Calculated gap between filled and empty levels and maximum atomic spin moment are given for 6 point defects in crystals that contain oxygen. The calculations were done with PBE in VASP 6.6.1. A separate method, PBEsol, was used earlier to relax the structures.

| crystal | crystal structure | defect | gap between filled and empty levels (eV) | max. spin moment of an atom (μB) |
|---|---|---|---|---|
| MnSO4 | Cmcm | 12.5% N | 0.00 | 4.1 |
| AlGa2InO6 | Cm | Cd-doped, cell of 30 atoms | 0.00 | 0.2 |
| InGaZnO4 | R3m | Zn vacancy, cell of 27 atoms | 0.02 | 0.4 |
| BeSO4 | I-4 | Be vacancy, cell of 29 atoms | 0.42 | 0.3 |
| HfTiO4 | Pmn2_1 | Sb-doped, cell of 24 atoms | 0.48 | 0.2 |
| GeC3O8 | C2 | 12.5% N | 0.65 | 0.6 |

In this table, no clear relation is seen between gap between filled and empty levels and maximum atomic spin moment.